For 9 crystals that contain titanium, the band gap and effective electron mass were calculated with WC using Quantum ESPRESSO, and the results are given below. All calculations use crystal structures relaxed previously with PBEsol.

| crystal | structure | band gap (eV) | electron mass (mₑ) |
|---|---|---|---|
| MgTiO3 | cubic perovskite | 1.7 | 0.3 |
| Ba2TiPbO6 | P4mm | 1.1 | 0.4 |
| BaSrTi2O6 | P4mm | 1.8 | 0.6 |
| TiPbTeO2 | P4mm | 0.4 | 0.6 |
| Ba2ZrTiO6 | P4mm | 2.5 | 0.6 |
| HfTi2SnO8 | P2 | 3.1 | 1.3 |
| ZrHfTiSiO8 | I-4 | 3.2 | 2.3 |
| ZrHfTiGeO8 | I-4 | 3.3 | 2.4 |
| ZrHf2TiO8 | I-4 | 3.4 | 2.9 |

A larger effective electron mass is, as a rule, accompanied by a larger band gap. TiPbTeO2 and MgTiO3 go against this tendency. The effective electron mass of TiPbTeO2 is larger (0.6 mₑ against 0.3 mₑ), yet its band gap is smaller: 0.4 eV against 1.7 eV.

With WC, calculated band gaps usually fall below measured values. Whether each of these crystals can be made is not shown by such calculations. Some exist only on paper.